We begin with a table of 8 crystals that contain antimony, giving the minimum optical phonon frequency, elastic constant C12 and c-axis thermal expansion coefficient at 300 K of each as calculated with PET-OMAD-S in the program UPET 0.3.1.

\begin{tabular}{lrrrr}
\hline
crystal & structure & min. optical phonon at Γ (cm⁻¹) & C12 (GPa) & c-axis thermal expansion coefficient at 300 K (×10⁻⁶/K) \\
\hline
Ga2SbAs & P-4m2 & 66.20 & 20 & 10.4 \\
AlGa3Sb4 & R3m & 36.11 & 30 & 6.0 \\
Ga4SbAs2P & R3m & 41.77 & 37 & 4.9 \\
Al3Sb2P & P3m1 & 43.88 & 40 & 5.3 \\
Al4SbAs3 & P3m1 & 46.02 & 44 & 7.7 \\
B2SbAs & R3m & 103.17 & 57 & 1.1 \\
InBSbN & R3m & 82.21 & 62 & 8.2 \\
CoSb & NiAs type & 156.53 & 107 & 15.5 \\
\hline
\end{tabular}

As a general tendency, where the elastic constant C12 is higher, the minimum optical phonon frequency is higher too. This does not hold for every pair. Although the elastic constant C12 of Ga4SbAs2P (37 GPa) is higher than that of Ga2SbAs (20 GPa), the minimum optical phonon frequency of Ga4SbAs2P is lower: 41.77 cm⁻¹ against 66.20 cm⁻¹. The elastic constant C12 is highest for CoSb (107 GPa) and lowest for Ga2SbAs (20 GPa).